## Results for crystals of two elements: band gaps

The table below gives the band gaps of 7 crystals of two elements, as calculated with RS-DDH in VASP. All structures used here had first been relaxed with HSE06+D3. Unlike the other columns, the mean atomic mass follows from the formula and not from the calculations.

<table>
<tr><th>crystal</th><th>structure</th><th>band gap (eV)</th><th>mean atomic mass (u)</th></tr>
<tr><td>Te2C</td><td>Pbcn</td><td>1.93</td><td>89</td></tr>
<tr><td>CO2</td><td>Pbcn</td><td>11.67</td><td>15</td></tr>
<tr><td>CO2</td><td>Cmce</td><td>11.61</td><td>15</td></tr>
<tr><td>HgF</td><td>I4/mmm</td><td>3.00</td><td>110</td></tr>
<tr><td>Sb2Se3</td><td>Pnma</td><td>1.25</td><td>96</td></tr>
<tr><td>HgCl2</td><td>Pnma</td><td>5.37</td><td>90</td></tr>
<tr><td>CS2</td><td>Pbcn</td><td>5.58</td><td>25</td></tr>
</table>

A tendency can be seen for the band gap to be smaller where the mean atomic mass is higher. Against this tendency, HgF has a higher mean atomic mass than Te2C (110 u against 89 u) and still a larger band gap (3.00 eV against 1.93 eV). A mean band gap of 7.70 eV is found for the 4 crystals that contain carbon, compared with 3.21 eV for the rest.